Calculations with SevenNet-l3i5 in SevenNet 0.13.0 gave the elastic constant C12 and density of 13 crystals of three elements, which are collected in the table.

```
crystal,C12 (GPa),density (g/cm³)
Co2RuMo (P4/mmm),258.77,10.4
Ru5Si4Ge (R-3m),224.84,8.8
Co3Ni2Pd (P-3m1),191.85,9.5
Ta2ZnO6 (P4_2/mnm),152.44,8.1
Al2Ni9Ge (P-3m1),147.80,8.0
Ta6HgSn (Pm-3),133.20,15.5
Zn2Ge2C3 (R3m),123.04,5.9
ZrSnO3 (R3m),108.12,5.6
Hf2Ti6C5 (R-3m),106.23,6.8
Si2Sn3C3 (P3m1),87.06,5.5
ScAuO2 (R-3m),76.77,8.0
BaPbO3 (cubic perovskite),55.04,7.9
In2BiSe4 (P4/nnc),2.61,5.5
```

The data show that a higher density is usually found alongside a higher elastic constant C12. Compared with ScAuO2, Zn2Ge2C3 has a higher elastic constant C12, 123.04 GPa against 76.77 GPa. Its density, however, is lower: 5.9 g/cm³ against 8.0 g/cm³.